Minimum direct gaps for a set of crystals of four elements

For this exercise we took 11 crystals of four elements and calculated their minimum direct gaps with WC, using Quantum ESPRESSO. The results are in the table. We did not relax the structures in this step. They had already been relaxed with PBE. We did not calculate the mean atomic mass. It came straight from the formula of each crystal.

| crystal | structure | minimum direct gap (eV) | mean atomic mass (u) |
|---|---|---|---|
| Cs3BiSbI9 | P3m1 | 1.78 | 134 |
| BaHf2SnO6 | Pmm2 | 3.15 | 71 |
| Al5GaSb2As4 | P1 | 0.74 | 62 |
| Ba2ScTaO6 | P4/mmm | 1.23 | 60 |
| CsRbZrCl6 | F-43m | 3.63 | 58 |
| Sr3ZrHf2O9 | P4/mmm | 3.72 | 57 |
| YScTa2O8 | C2 | 3.88 | 52 |
| Y2Sc2InN5 | I4/mmm | 0.28 | 45 |
| Sr2ZrTiO6 | P4/mmm | 2.39 | 41 |
| YScAl2O6 | I-42m | 3.01 | 28 |
| Li6S2ICl | P4/mmm | 3.59 | 27 |

The largest minimum direct gap in the table belonged to YScTa2O8, with 3.88 eV, and the smallest to Y2Sc2InN5, with 0.28 eV. We also compared the mean atomic mass with the minimum direct gap, but in this table the two showed no clear relation.